**Ionisation energy, minimum direct gap and electron affinity: values for films with (110) faces that contain antimony**

This table collects calculated ionisation energy, minimum direct gap and electron affinity for 10 films with (110) faces that contain antimony. All values come from HSE06 calculations carried out in VASP. The geometries were taken from an earlier relaxation with PBE.

```
crystal       crystal structure                    film  ionisation energy (eV)  minimum direct gap (eV)  electron affinity (eV)
BSb(110)                      –  8 Å, Sb at the surface                    5.24                     1.68                    4.27
ZnSnSb2(110)              I-42d                   4.5 Å                    5.20                     1.32                    4.15
GaSb(110)           zinc blende                   6.6 Å                    4.97                     1.11                    4.25
InSb(110)           zinc blende                  11.7 Å                    4.91                     1.08                    3.83
Al2SbP(110)                   –  8 Å, Sb at the surface                    4.80                     1.07                    4.04
AlSb(110)           zinc blende                   6.6 Å                    5.33                     1.02                    4.75
B2SbP(110)                    –   8 Å, P at the surface                    5.23                     0.98                    4.47
In2SbP(110)                   –   9 Å, P at the surface                    5.23                     0.97                    4.26
Ga2BiSb(110)              I-42d                   6.7 Å                    4.61                     0.60                    4.23
In2SbN(110)                   –   9 Å, N at the surface                    5.14                     0.15                    4.99
```

There is a general tendency for the ionisation energy to be higher in crystals with a larger electron affinity. Compared with BSb(110), In2SbN(110) has the larger electron affinity (4.99 eV against 4.27 eV) and yet the lower ionisation energy (5.14 eV against 5.24 eV). GaSb(110) and ZnSnSb2(110) also depart from the tendency: GaSb(110) has the larger electron affinity (4.25 eV against 4.15 eV), yet its ionisation energy of 4.97 eV is lower than the 5.20 eV of ZnSnSb2(110).